Here are 6 crystals of space group I4/mcm that contain gallium with their lattice parameter a, density and formation energy. None of these numbers were measured. They come from PBE calculations run in GPAW.

```
crystal  a (Å)  density (g/cm³)  formation energy (eV/atom)
ZnGa2     6.45            6.311                      0.0192
Ga2Au     6.33            9.959                     -0.1498
GaTe      8.22            5.758                     -0.2450
Ga2Pd     6.06            8.052                     -0.4358
Ga2Pt     6.14           10.885                     -0.4799
NaGaSe2   7.69            4.361                     -0.8439
```

In most cases, the crystal with the larger lattice parameter a has the lower density. Ga2Au and Ga2Pd go against the trend. The lattice parameter a is 6.33 Å for Ga2Au and 6.06 Å for Ga2Pd. But the density is 9.959 g/cm³ for Ga2Au and 8.052 g/cm³ for Ga2Pd, so it is higher for Ga2Au. Compare Ga2Pd and Ga2Pt. Their lattice parameter a barely differs: 6.06 Å against 6.14 Å. Their density does: 8.052 g/cm³ against 10.885 g/cm³. The lattice parameter a ranges from 6.06 Å for Ga2Pd up to 8.22 Å for GaTe.

Measured volumes are usually a bit smaller than those from PBE. This makes the calculated densities slightly too low.